# Computed maximum gap near the Fermi level and maximum atomic spin moment for a set of selenium-doped crystals

Calculations with r2SCAN in VASP 6.6.1 supply the maximum gap near the Fermi level and maximum atomic spin moment of the 9 selenium-doped crystals shown below.

```
crystal,crystal structure,defect,max. gap near the Fermi level (eV),max. spin moment of an atom (μB)
Na6BrClO2,Fm-3m,"Se-doped, cell of 40 atoms",2.7,0.13
CsClO3,R3m,"Se-doped, cell of 35 atoms",4.5,0.21
InP,zinc blende,"Se-doped, cell of 32 atoms",0.8,0.23
GaP,zinc blende,"Se-doped, cell of 32 atoms",0.5,0.25
CuCSN,P6_3mc,"Se-doped, cell of 32 atoms",1.1,0.37
K2PtCl4,P4/mmm,"Se-doped, cell of 28 atoms",1.0,0.37
CdCl2,–,"Se-doped, sheet, cell of 36 atoms",3.0,0.49
PbClF,P4/nmm,"Se-doped, cell of 24 atoms",2.3,0.50
KCl,rock salt,"Se-doped, cell of 32 atoms",4.2,0.50
```

No clear relation between the maximum atomic spin moment and the maximum gap near the Fermi level can be discerned in this table. At the upper end of the range in maximum gap near the Fermi level stands Se-doped CsClO3, with 4.5 eV. At the lower end stands Se-doped GaP, with 0.5 eV. Taking separately the 6 crystals that contain chlorine, one obtains a mean maximum gap near the Fermi level of 3.0 eV. The remaining crystals give 0.8 eV.